This memo reports electron affinity, ionisation energy and band gap for 14 films with (0001) faces. All values come from r2SCAN calculations in VASP. The crystal structures come from an earlier relaxation with PBE.

| crystal | crystal structure | film | electron affinity (eV) | ionisation energy (eV) | band gap (eV) |
|---|---|---|---|---|---|
| SiO2(0001) | P3_221 | 14.7 Å | 4.588 | 8.76 | 4.17 |
| GeO2(0001) | P3_221 | 7.7 Å | 5.505 | 8.65 | 3.14 |
| In2S3(0001) | R-3c | 11.9 Å | 5.860 | 7.11 | 1.25 |
| Lu2O3(0001) | P-3m1 | 11.5 Å | 2.436 | 6.96 | 4.52 |
| AlGaO3(0001) | R-3 | 17.9 Å | 2.660 | 6.88 | 4.22 |
| Ge3N4(0001) | P6_3/m | 6.2 Å | 5.055 | 6.45 | 1.39 |
| Al2O3(0001) | R-3c | 4.4 Å | 1.809 | 5.84 | 4.04 |
| Ge15Sb2N18(0001) | – | 8 Å, Sb at the surface | 4.468 | 5.35 | 0.88 |
| Rh2O3(0001) | R-3c | 9.3 Å | 4.476 | 5.17 | 0.69 |
| Ge(0001) | P6_3/mmc | 6.7 Å, H-capped | 3.919 | 4.79 | 0.87 |
| Ge3H(0001) | – | 10 Å, H-capped, H at the surface | 4.157 | 4.53 | 0.37 |
| Y2O3(0001) | R-3c | 15.2 Å | 0.743 | 3.63 | 2.89 |
| K3P(0001) | P6_3/mmc | 20.3 Å | 1.547 | 2.06 | 0.52 |
| Li2AgP(0001) | P6_3/mmc | 3.8 Å | 1.610 | 1.90 | 0.29 |

Crystals with a larger band gap mostly have a higher ionisation energy as well. Compare Al2O3(0001) and In2S3(0001). The band gap of Al2O3(0001) is larger, 4.04 eV against 1.25 eV, yet its ionisation energy of 5.84 eV is lower than the 7.11 eV of In2S3(0001). The mean ionisation energy is 6.56 eV over the 7 crystals that contain oxygen and 4.60 eV over the others.